This table lists the work function and density of states near the Fermi level of 9 films that contain silicon, as calculated with AM05 in Quantum ESPRESSO. All calculations start from structures relaxed with PBE.

| crystal | crystal structure | film | work function (eV) | DOS within 0.2 eV of the Fermi level (states/eV per atom) |
|---|---|---|---|---|
| ZrVSi(100) | P4/nmm | 11.1 Å | 3.861 | 0.8 |
| TiSi(010) | Cmmm | 18.8 Å | 3.601 | 0.7 |
| CoPtMo2Si2(110) | – | 8 Å, Pt at the surface | 4.732 | 0.6 |
| ZrTiSi2(100) | Pmn2_1 | 7.5 Å | 3.694 | 0.6 |
| HfTiSi2(100) | Pmn2_1 | 5.6 Å | 3.975 | 0.5 |
| NiPtSi(110) | I-4m2 | 9.8 Å | 5.031 | 0.5 |
| NiSi2(111) | fluorite | 6.3 Å | 4.527 | 0.5 |
| CoPdSi2(010) | P2_1/m | 9.9 Å | 4.656 | 0.4 |
| Pt2SiGe(010) | Pmn2_1 | 11.6 Å | 4.748 | 0.3 |

Density of states near the Fermi level ranges from 0.3 states/eV per atom for Pt2SiGe(010) to 0.8 states/eV per atom for ZrVSi(100). Work function and density of states near the Fermi level tend to move in opposite directions here: a higher density of states near the Fermi level mostly comes with a smaller work function. Compared with HfTiSi2(100), CoPtMo2Si2(110) has the higher density of states near the Fermi level (0.6 states/eV per atom against 0.5 states/eV per atom), yet its work function, at 4.732 eV against 3.975 eV, is larger.